### Calculated band gap, ionisation energy and electron affinity of films with (11-20) faces

This section collects band gap, ionisation energy and electron affinity for 7 films with (11-20) faces. All values are my own PBE results from Quantum ESPRESSO. The geometries come from a prior relaxation with r2SCAN.

\begin{tabular}{lrrrrr}
\hline
crystal & crystal structure & film & band gap (eV) & ionisation energy (eV) & electron affinity (eV) \\
\hline
Cs2O(11-20) & R-3m & 6.2 Å & 0.788 & 2.36 & 1.6 \\
LaCuO2(11-20) & R-3m & 7.6 Å & 2.051 & 3.58 & 1.5 \\
NaLaO2(11-20) & R-3m & 7.2 Å & 2.378 & 3.71 & 1.3 \\
ZnSiN2(11-20) & P3m1 & 9.1 Å & 1.097 & 5.04 & 3.9 \\
CdHgSeS(11-20) & R3m & 6.4 Å & 1.102 & 5.56 & 4.5 \\
NaBiF4(11-20) & R-3m & 6.0 Å & 3.745 & 6.20 & 2.5 \\
CsAsF6(11-20) & R-3 & 7.4 Å & 5.829 & 9.21 & 3.4 \\
\hline
\end{tabular}

At the top end of ionisation energy is CsAsF6(11-20) with 9.21 eV. At the bottom end is Cs2O(11-20) with 2.36 eV. Crystals with a larger band gap mostly have a higher ionisation energy as well. LaCuO2(11-20) goes against this. Its band gap is larger than that of ZnSiN2(11-20) (2.051 eV against 1.097 eV), yet its ionisation energy is lower (3.58 eV against 5.04 eV). I find a mean ionisation energy of 3.22 eV for the 3 crystals that contain oxygen and of 6.50 eV for the remainder.